Crystals that contain oxygen: minimum direct gap and formation energy

I ran r2SCAN+rVV10 calculations in the unnamed plane-wave code on 17 crystals that contain oxygen, and the table below collects their minimum direct gap and formation energy.

| crystal | structure | minimum direct gap (eV) | formation energy (eV/atom) |
|---|---|---|---|
| ZrO2 | P4_2/nmc | 4.704 | -3.7877 |
| Lu2Zr2O7 | Fd-3m | 2.817 | -3.7699 |
| Ba2ZrTiO6 | Fm-3m | 2.827 | -3.5835 |
| ZrHfTi2O8 | Pmmm | 2.307 | -3.5136 |
| TiSi3O8 | P3m1 | 4.870 | -3.0233 |
| SrLi2Nb2O7 | I4/mmm | 2.468 | -2.9620 |
| V2O5 | Pmmn | 2.367 | -2.4946 |
| TaNbAl2Pb4O12 | I4/mmm | 1.451 | -2.4463 |
| SiGeSn2O8 | P2 | 2.978 | -2.1383 |
| CrW2MoO12 | Cm | 1.503 | -2.0338 |
| In2O3 | R-3c | 1.847 | -1.8940 |
| Na2GaCoO4 | C2/m | 2.043 | -1.8602 |
| Li2WPbO6 | P4/m | 0.758 | -1.7902 |
| SnPbO3 | cubic perovskite | 3.461 | -1.6253 |
| Be4S3O | P-43m | 2.917 | -1.5294 |
| ZnSO4 | F-43m | 5.238 | -1.4913 |
| Bi4TeSO4 | Cmmm | 1.522 | -1.0526 |

The formation energy does not follow the minimum direct gap in any clear way here. Of all entries, ZnSO4 shows the largest minimum direct gap, 5.238 eV. At the other end is Li2WPbO6, with 0.758 eV.